### Films that contain platinum: surface energy and mean nearest-neighbour distance

Using MACE-MPA-0 in MACE, I worked out the surface energy and mean nearest-neighbour distance for 20 films that contain platinum, and these calculated values make up the table below.

| crystal | crystal structure | film | surface energy (J/m²) | mean nearest-neighbour distance (Å) |
|---|---|---|---|---|
| NiPtGe2(010) | P2_1/m | 3.6 Å | 0.897 | 2.414 |
| PdPtSiGe(100) | Pmn2_1 | 3.6 Å | 0.874 | 2.424 |
| Al5NiCuPt2(11-20) | P3m1 | 6.1 Å | 1.064 | 2.455 |
| FeCoPt(100) | Imm2 | 3.9 Å | 2.129 | 2.476 |
| NiPtRu2(010) | Cm | 4.0 Å | 2.424 | 2.495 |
| MnFeCoPt(110) | P4mm | 6.1 Å | 1.959 | 2.508 |
| PtAs2(10-11) | P-3m1 | 10.5 Å | 0.360 | 2.511 |
| HfPtSi(110) | Pnma | 6.7 Å | 1.984 | 2.511 |
| Cu5Pt(100) | C2/m | 20.9 Å | 1.449 | 2.560 |
| MnAlPt(11-20) | P6_3/mmc | 8.6 Å | 1.481 | 2.571 |
| Cu2Pt(010) | Immm | 9.2 Å | 1.556 | 2.591 |
| FeCoPt2(110) | Pmmm | 8.7 Å | 1.773 | 2.600 |
| NiPtTe2(10-10) | P-3m1 | 3.6 Å | 0.390 | 2.660 |
| Pt4Os(10-11) | R-3m | 9.5 Å | 2.019 | 2.673 |
| InPt3(311) | Cu3Au type | 4.8 Å | 1.493 | 2.673 |
| PtTe2(10-10) | CdI2 type | 14.0 Å | 0.511 | 2.683 |
| VCrPt4(100) | C2/m | 8.4 Å | 2.019 | 2.689 |
| Mg2AgPt(110) | P4/mmm | 8.8 Å | 0.932 | 2.737 |
| SrIn2Pt(001) | Cmcm | 16.0 Å | 0.736 | 2.876 |
| LaInPt(10-10) | P-62m | 6.6 Å | 0.979 | 2.909 |

For these crystals, the surface energy and the mean nearest-neighbour distance seem to vary independently of each other. Of the crystals in the table, NiPtRu2(010) has the highest surface energy (2.424 J/m²) and PtAs2(10-11) has the lowest surface energy (0.360 J/m²). Taking the 3 crystals that contain iron on their own gives a mean surface energy of 1.954 J/m², while the rest of the table averages 1.245 J/m².